### Calculated minimum optical phonon frequency, Young's modulus, elastic constant C11 and elastic constant C13 of crystals of three elements

Listed below are the minimum optical phonon frequency, Young's modulus, elastic constant C11 and elastic constant C13 of 10 crystals of three elements, as obtained from calculations at the PET-OMAD-S level with UPET 0.3.1.

```
crystal,min. optical phonon at Γ (cm⁻¹),Young's modulus (GPa),C11 (GPa),C13 (GPa)
Li6GaCu (P-6m2),69.7,24.8,35,9.5
Cu4SeS3 (P3m1),42.6,43.6,105,74.9
Li2GaPb (P4/mmm),-38.9,44.1,63,26.7
Al6CuAg (P4/mmm),74.9,83.3,124,67.0
CaBe2As2 (P-3m1),92.8,116.7,153,34.7
MgNiO3 (R-3),260.3,228.9,313,109.2
CrWO6 (P4/mbm),-461.6,245.2,274,40.6
B5As2P3 (R3m),95.5,283.2,323,52.7
TiRu6W (P4/mmm),115.7,325.8,397,222.0
Ta3VN4 (P-6m2),95.2,510.5,577,152.6
```

Ta3VN4 shows the highest Young's modulus in the set, 510.5 GPa, while the lowest Young's modulus, 24.8 GPa, is found for Li6GaCu. For most pairs of crystals in the table, the one with the higher elastic constant C11 also has the higher Young's modulus. Cu4SeS3 and Li2GaPb go against this tendency. Cu4SeS3 has the higher elastic constant C11 of the two (105 GPa against 63 GPa). Yet its Young's modulus is lower: 43.6 GPa against 44.1 GPa. As is customary, the table reports imaginary phonon frequencies as negative values. A structure with one or more of these is not stable in the form given.